**Calculated formation energy, band gap and mean nearest-neighbour distance of crystals that contain zinc**

For 10 crystals that contain zinc, the formation energy, band gap and mean nearest-neighbour distance were calculated with PBE+D3, using CP2K 2026.2, and are collected in the table below. The mean atomic mass is not a result of the calculations. It follows directly from the chemical formula.

| crystal | structure | formation energy (eV/atom) | band gap (eV) | mean nearest-neighbour distance (Å) | mean atomic mass (u) |
|---|---|---|---|---|---|
| Zn2Al3 | Immm | 0.02 | 0.00 | 2.74 | 42.3 |
| Zn4Se3S | Cm | -0.78 | 1.44 | 2.39 | 66.3 |
| MgZnCl4 | C2/m | -1.56 | 4.30 | 2.49 | 38.6 |
| ZnAl2S4 | I-4 | -1.17 | 3.24 | 2.27 | 35.4 |
| Zn4B3SbO10 | Cm | -1.76 | 2.44 | 1.59 | 32.0 |
| MgZn2Cd3O6 | Cm | -1.42 | 0.33 | 2.05 | 49.0 |
| CaZn2 | Imma | -0.27 | 0.00 | 2.76 | 56.9 |
| Zn2Cd2Te3S | Cm | -0.57 | 0.44 | 2.57 | 96.3 |
| LaZn2 | Imma | -0.33 | 0.00 | 2.78 | 89.9 |
| MgZn2Te3 | I-4m2 | -0.56 | 1.47 | 2.69 | 89.6 |

The formation energy mostly follows the mean nearest-neighbour distance: crystals with a larger mean nearest-neighbour distance generally show a higher formation energy. An exception can be seen in MgZnCl4 and ZnAl2S4. With a mean nearest-neighbour distance of 2.49 Å against 2.27 Å, MgZnCl4 has the larger mean nearest-neighbour distance, and still its formation energy is lower: -1.56 eV/atom against -1.17 eV/atom for ZnAl2S4. The largest mean nearest-neighbour distance belongs to LaZn2, at 2.78 Å. The smallest mean nearest-neighbour distance belongs to Zn4B3SbO10, at 1.59 Å.